## Calculated elastic constant C44, maximum zone-centre phonon frequency without LO shift and Poisson's ratio of crystals that contain tungsten

The table below lists the elastic constant C44, maximum zone-centre phonon frequency without LO shift and Poisson's ratio of 9 crystals that contain tungsten. All values were calculated with PBEsol in the unnamed plane-wave code.

```
crystal	structure	C44 (GPa)	max. phonon at Γ, no LO shift (cm⁻¹)	Poisson's ratio
Nb5W2	I4/mmm	42	240.98	0.3741
IrWGe2	Heusler	48	210.43	0.3645
W2P3	P-6m2	96	549.28	0.2831
Ta2WMo3	P4/mmm	100	254.64	0.3107
V3WSi2C2	P3m1	198	671.92	0.2734
NbWSi4	P4/mmm	208	407.12	0.1782
Ru4W	I4/m	225	211.90	0.2811
Ru8W	I4/mmm	244	232.80	0.2713
WMo3N4	P6_3mc	301	658.21	0.2470
```

The Poisson's ratio and the elastic constant C44 mostly move in opposite directions. A crystal with a higher Poisson's ratio usually has a lower elastic constant C44. One exception: Ru8W has a higher Poisson's ratio than NbWSi4 (0.2713 against 0.1782), while the elastic constant C44 of Ru8W is higher (244 GPa against 208 GPa).